The table lists formation energy, band gap and volume per atom for 8 crystals of space group P-1, calculated with PBE in VASP 6.6.1. Volumes from PBE are usually slightly larger than measured ones, which makes densities slightly too low.

```
crystal     formation energy (eV/atom)  band gap (eV)  volume per atom (Å³)
ZrTi2SiO8                       -2.949            1.5                 10.56
AlCu                            -0.217            0.0                 14.13
Mo6PbSe4S4                      -0.611            0.0                 20.59
LiMn2CuO4                       -1.461            0.3                 11.99
MgWH2O5                         -1.973            4.6                 12.37
TaNbV2O8                        -2.571            0.0                 11.22
Sc8AlInN10                      -1.569            0.5                 11.41
ZnHgPt2F12                      -1.550            1.7                 14.27
```

As volume per atom rises, formation energy mostly rises too. Mo6PbSe4S4 and AlCu break the pattern. The volume per atom of Mo6PbSe4S4 is larger (20.59 Å³ against 14.13 Å³), but its formation energy is lower (-0.611 eV/atom against -0.217 eV/atom). For AlCu and ZnHgPt2F12, volume per atom is nearly equal (14.13 Å³ against 14.27 Å³), while formation energy differs clearly (-0.217 eV/atom against -1.550 eV/atom). Mean formation energy: -2.239 eV/atom for the 4 crystals that contain oxygen, -0.987 eV/atom for the rest.